## Band gaps of crystals of two elements

For 19 crystals of two elements, the band gaps given below were obtained from G0W0@PBE calculations carried out in ABINIT 10.8.3. Prior to these calculations, all structures were relaxed with PBEsol. The mean atomic mass is included for reference. It is derived from the formula rather than from the calculations.

```
crystal,structure,mean atomic mass (u),band gap (eV)
CuBr,rock salt,71.7,0.65
CaSe,rock salt,59.5,3.55
MgH2,rutile,8.8,5.62
LiF,rock salt,13.0,13.72
CaF2,fluorite,26.0,10.67
TiO2,fluorite,26.6,2.23
MgO,P6_3/mmc,20.2,5.64
MgO,wurtzite,20.2,5.68
AlN,P6_3/mmc,20.5,4.77
SiGe,wurtzite,50.4,0.85
AgBr,rock salt,93.9,1.84
ZnS,zinc blende,48.7,3.33
AgI,zinc blende,117.4,2.36
Rb2S,antifluorite,67.7,3.66
Al2O3,I4/mmm,20.4,7.00
AgCl,rock salt,71.7,2.26
PbCl2,fluorite,92.7,4.77
BeTe,zinc blende,68.3,2.82
AgCl,CsCl type,71.7,1.86
```

LiF and CuBr mark the two ends of the band gap range, at 13.72 eV and 0.65 eV respectively. A higher mean atomic mass is, for most entries, accompanied by a smaller band gap. The trend does not hold for PbCl2 and TiO2. Although the mean atomic mass of PbCl2, 92.7 u, is higher than that of TiO2, 26.6 u, the band gap of PbCl2 (4.77 eV) is larger than that of TiO2 (2.23 eV). The mean band gap is 2.08 eV for the 4 crystals that contain silver and 5.00 eV for all other crystals in the table.